### Calculated minimum direct gaps for crystals of three elements

Below you will find 16 crystals of three elements. Their minimum direct gaps were calculated with vdW-DF2, and SIESTA was the program used. For the geometry, the structures were taken as relaxed earlier with PBEsol. The mean atomic mass in the table is not a calculated result. It follows directly from the chemical formula.

| crystal | structure | minimum direct gap (eV) | mean atomic mass (u) |
|---|---|---|---|
| Pb2SeS | Pmm2 | 0.4 | 131.4 |
| CsKBr2 | P-3m1 | 4.2 | 83.0 |
| CaLa2S4 | I-42d | 2.2 | 63.7 |
| Al2GaAs3 | Imm2 | 1.5 | 58.1 |
| YTaO4 | P2/c | 4.4 | 55.6 |
| GaInN2 | P6_3mc | 0.3 | 53.1 |
| HfTiO4 | P-42_1m | 2.4 | 48.4 |
| ScInN2 | R-3m | 2.6 | 46.9 |
| In2Ge2O7 | C2/m | 1.8 | 44.3 |
| BeAgN | P2_1/c | 1.5 | 43.6 |
| Zr3Si3N8 | P-6 | 2.2 | 33.6 |
| Zr2Si3C5 | R3m | 1.2 | 32.7 |
| K2FeO3 | Cmcm | 0.6 | 30.3 |
| Si3Ge3N8 | P-6 | 3.3 | 29.6 |
| TiSi2O6 | C222 | 4.2 | 22.2 |
| KBeN | Cmce | 1.7 | 20.7 |

In this set of crystals, the minimum direct gap does not tell us much about the mean atomic mass. The two show no clear connection. Among these crystals, YTaO4 has the largest minimum direct gap (4.4 eV). The smallest value, 0.3 eV, is found for GaInN2.